## A table of Young's modulus and minimum direct gap for crystals that contain boron

We calculated the Young's modulus and minimum direct gap for 9 crystals that contain boron, using r2SCAN in VASP 6.6.1, and collected the results in the table that follows. The mean atomic mass column is different from the others, since it comes straight from the formula rather than from any calculation.

```
crystal         Young's modulus (GPa)  mean atomic mass (u)  minimum direct gap (eV)
GaB2As3 (P3m1)                  200.7                 52.68                    0.779
AlB3P4 (Amm2)                   254.0                 22.91                    0.871
GaBAs2 (P-4m2)                  176.6                 57.59                    0.959
GaBP2 (P-4m2)                   218.1                 35.62                    0.996
AlBAs2 (P-4m2)                  166.3                 46.91                    1.029
B4AsP3 (Amm2)                   368.5                 26.39                    1.464
AlBPN (P3m1)                    308.4                 20.69                    1.714
GaBN2 (P-4m2)                   446.6                 27.14                    3.942
BN (wurtzite)                   901.3                 12.41                    8.957
```

BN comes out with the highest Young's modulus in the table, 901.3 GPa, while AlBAs2 has the lowest, 166.3 GPa. Looking across the table, a higher Young's modulus tends to come with a lower mean atomic mass.

The tendency does not hold for every pair. GaBN2 has the higher Young's modulus (446.6 GPa against 254.0 GPa for AlB3P4), yet its mean atomic mass of 27.14 u is higher than that of AlB3P4, at 22.91 u. If you split the table, the 3 crystals that contain nitrogen come to a mean Young's modulus of 552.1 GPa, and the rest to 230.7 GPa. The series GaBN2 446.6 GPa, GaBP2 218.1 GPa, GaBAs2 176.6 GPa swaps a single element for the next one down its group, and the Young's modulus goes down each time.